Crystals that contain hafnium: elastic constant C12 and transverse speed of sound

Below are elastic constant C12 and transverse speed of sound of 10 crystals that contain hafnium. All values were calculated in VASP with PBE.

| crystal | C12 (GPa) | transverse speed of sound (km/s) |
|---|---|---|
| HfNbN2 (P-6m2) | 177.4 | 3.8 |
| HfNbC2 (P4/mmm) | 169.9 | 4.4 |
| HfRh3 (Cu3Au type) | 167.8 | 3.0 |
| HfVCN (P4/mmm) | 165.9 | 4.2 |
| HfGeO4 (P-42_1m) | 158.6 | 3.8 |
| Zr2HfSnO8 (P-42m) | 150.2 | 2.5 |
| HfO2 (I4_1/amd) | 100.8 | 2.5 |
| HfZn2 (cubic Laves) | 73.7 | 2.3 |
| Hf2CdAg (P4mm) | 43.7 | 2.0 |
| HfSe2 (I-42d) | -0.7 | 1.0 |

Of all entries, HfNbC2 has the highest transverse speed of sound and HfSe2 the lowest transverse speed of sound, at 4.4 km/s and 1.0 km/s. Crystals with a higher transverse speed of sound mostly have a higher elastic constant C12. The trend does not hold for HfVCN and HfNbN2. HfVCN has the higher transverse speed of sound, 4.2 km/s against 3.8 km/s, but its elastic constant C12 is lower, 165.9 GPa against 177.4 GPa.